Comparing volume per atom and band gap in crystals that contain lanthanum

We calculated the volume per atom and band gap of 9 crystals that contain lanthanum with PBE, using VASP. The results are shown in the table below.

| crystal | volume per atom (Å³) | band gap (eV) |
|---|---|---|
| La2TeS2 (P-3m1) | 30.45 | 1.871 |
| La2ZnPd (P4/mmm) | 25.82 | 0.000 |
| La2ZrS2N2 (P-6m2) | 20.72 | 0.388 |
| La3YO6 (Pm) | 15.93 | 3.835 |
| La3TaO7 (Cmmm) | 15.58 | 3.545 |
| LaTiO3 (P3m1) | 13.50 | 0.000 |
| LaTiTaO6 (Pna2_1) | 12.83 | 3.006 |
| La3Ti2AlO9 (P-3m1) | 11.96 | 0.000 |
| LaY3Al4O12 (Im-3m) | 10.44 | 2.994 |

It is natural to ask whether the band gap and the volume per atom are linked. For the crystals in this table, there is no clear sign that they are. It helps to compare groups. Among the 6 crystals that contain oxygen, the band gap averages 2.230 eV, whereas the remaining crystals average 0.753 eV.